The following table gives calculated values for 9 zinc-doped crystals: the maximum atomic spin moment and change in volume per atom, obtained with PBE in VASP.

| crystal | crystal structure | defect | max. spin moment of an atom (μB) | change in volume (%) |
|---|---|---|---|---|
| LiSn2BiO6 | R3 | Zn-doped, cell of 40 atoms | 0.05 | −5.3 |
| InOF | Fddd | Zn-doped, cell of 24 atoms | 0.14 | −2.1 |
| MnGaCo2 | Heusler | Zn-doped, cell of 32 atoms | 2.74 | −0.2 |
| Ni | fcc | Zn-doped, cell of 27 atoms | 0.66 | 0.7 |
| AlNi2SbO6 | R3 | Zn-doped, cell of 40 atoms | 1.49 | 1.1 |
| Al2CoNi | P4/mmm | Zn-doped, cell of 32 atoms | 0.55 | 1.2 |
| ZrCdB2O6 | R-3 | Zn-doped, cell of 40 atoms | 0.12 | 1.6 |
| Al2SiO5 | P-1 | Zn-doped, cell of 32 atoms | 0.25 | 2.1 |
| AlBO3 | R-3c | Zn-doped, cell of 40 atoms | 0.17 | 3.0 |

The largest change in volume per atom belongs to Zn-doped AlBO3, at 3.0 %. The smallest change in volume per atom belongs to Zn-doped LiSn2BiO6, at −5.3 %. Sorting the crystals by maximum atomic spin moment leaves the change in volume per atom without any clear order, so the two appear unrelated in this set. A mean change in volume per atom of 1.9 % is found for the 4 crystals that contain aluminium, against −1.1 % for the remaining ones.